# Change in volume per atom and distance to the site's neighbours of point defects in crystals that contain zinc

Calculated values of the change in volume per atom and distance to the site's neighbours are reported for 9 point defects in crystals that contain zinc. MACE was used throughout, with MACE-MPA-0 as the method.

```
crystal   crystal structure                                                              defect  change in volume (%)  mean distance to neighbours (Å)
MgZn3O4               Pm-3m                                          Li-doped, cell of 32 atoms                  -1.3                            2.195
MgZn4O5                  Cm                                                               20% N                  -0.1                            1.974
Mg5ZnO6                Amm2                                                               5% Li                  -0.4                            2.125
ZnSnAsP                Pmm2                                                              25% Si                  -0.9                            2.486
Mg3ZnS4               P-6m2                                          In-doped, cell of 32 atoms                   1.4                            2.626
K2MgZnF6              Fm-3m                                          Na-doped, cell of 30 atoms                  -1.0                            2.861
KZnP               P6_3/mmc  Ca-doped, −1% biaxial strain in the (0001) plane, cell of 24 atoms                  -3.7                            3.332
ZnGeO3                  R-3                                                            12.5% Cr                   0.2                            1.995
ScZnSi                P-6m2                                                              25% Ti                  -7.1                            2.864
```

On the whole, crystals with a larger change in volume per atom are found to have a smaller distance to the site's neighbours. This tendency does not hold for In-doped Mg3ZnS4 and Mg5ZnO6 with 5% Li. Although In-doped Mg3ZnS4 has the larger change in volume per atom of the two (1.4 % against -0.4 %), its distance to the site's neighbours, 2.626 Å, is larger than that of Mg5ZnO6 with 5% Li, 2.125 Å.